Point defects in crystals that contain oxygen: defect formation energy and outward shift of the neighbours

15 point defects in crystals that contain oxygen. Columns: defect formation energy and outward shift of the neighbours. Values calculated with r2SCAN+rVV10, run in the unnamed code.

| crystal | crystal structure | defect | defect formation energy (eV) | mean outward shift of neighbours (Å) |
|---|---|---|---|---|
| ZnO | P4_2/mnm | Zn vacancy, +3% biaxial strain in the (001) plane, cell of 31 atoms | 2.752 | 0.26 |
| ZrHf2Si4SnO16 | Immm | Hf-on-Si antisite (site 2 of 2), cell of 24 atoms | -2.485 | 0.20 |
| ScAl3O6 | R3 | Al vacancy (site 1 of 3), cell of 39 atoms | 12.582 | 0.20 |
| Ca3SnO | Pm-3m | Ca vacancy, cell of 34 atoms | 2.589 | 0.17 |
| Ba2ScPbO6 | Fm-3m | Ba vacancy, cell of 29 atoms | 10.725 | 0.10 |
| Ba2ZrTiO6 | Fm-3m | Ba vacancy, cell of 39 atoms | 10.054 | 0.07 |
| MgO | rock salt | O vacancy, cell of 53 atoms | 1.474 | 0.01 |
| Sr2GaSbO6 | I4/m | O vacancy (4-fold site), cell of 39 atoms | 4.112 | -0.01 |
| MnO | R-3m | O vacancy, cell of 27 atoms | 1.132 | -0.07 |
| CaHf2PbO6 | Imm2 | Ca-on-Pb antisite, cell of 40 atoms | -4.350 | -0.12 |
| ScZn3GaO6 | R3m | O vacancy (site 1 of 6), cell of 32 atoms | 4.606 | -0.13 |
| MgZn2O3 | Cm | O vacancy (site 2 of 6), cell of 35 atoms | 4.718 | -0.14 |
| WO3 | P6/mmm | W vacancy, cell of 23 atoms | 17.247 | -0.21 |
| CrO3 | Ama2 | Cr vacancy, cell of 31 atoms | 2.549 | -0.29 |
| CaCl2O4 | – | O vacancy, sheet, cell of 27 atoms | 0.342 | -0.63 |

The table gives no clear link between outward shift of the neighbours and defect formation energy. Of all entries, the Zn vacancy in ZnO has the largest outward shift of the neighbours and the O vacancy in CaCl2O4 the smallest (0.26 Å and -0.63 Å).

The defects are neutral. Their energies refer to atoms exchanged with the pure elements.